### Comparing crystals that contain nitrogen by basal-plane Drude plasma energy, elastic constant C44 and longitudinal speed of sound

The table below lists the basal-plane Drude plasma energy, elastic constant C44 and longitudinal speed of sound of 9 crystals that contain nitrogen, all calculated with PBEsol in VASP.

| crystal | basal-plane Drude plasma energy (eV) | C44 (GPa) | longitudinal speed of sound (km/s) |
|---|---|---|---|
| TiNb2N3 (P-6m2) | 3.238 | 168.98 | 8.86 |
| V2WCN2 (P3m1) | 2.367 | 269.00 | 8.53 |
| Zr2TiN3 (I4/mmm) | 7.845 | 130.34 | 8.48 |
| Zr2NbCN2 (P3m1) | 6.574 | 207.64 | 8.25 |
| Ti2TaC2N (P-3m1) | 6.419 | 228.84 | 8.22 |
| Zr2TaC2N (P-3m1) | 6.185 | 218.31 | 7.53 |
| NbW2CN2 (P-6m2) | 4.730 | 229.79 | 7.34 |
| TaMo2C2N (P-3m1) | 6.689 | 135.21 | 7.03 |
| Hf2TaC2N (P-3m1) | 6.350 | 231.69 | 6.39 |

On the whole, the basal-plane Drude plasma energy and the elastic constant C44 move in opposite directions: a higher basal-plane Drude plasma energy tends to come with a lower elastic constant C44. Ti2TaC2N and TiNb2N3 do not follow this. The basal-plane Drude plasma energy of Ti2TaC2N is higher (6.419 eV versus 3.238 eV), but its elastic constant C44 of 228.84 GPa is higher than the 168.98 GPa of TiNb2N3. The basal-plane Drude plasma energy shows no steady trend as we step down the group: Ti2TaC2N 6.419 eV, Zr2TaC2N 6.185 eV, Hf2TaC2N 6.350 eV.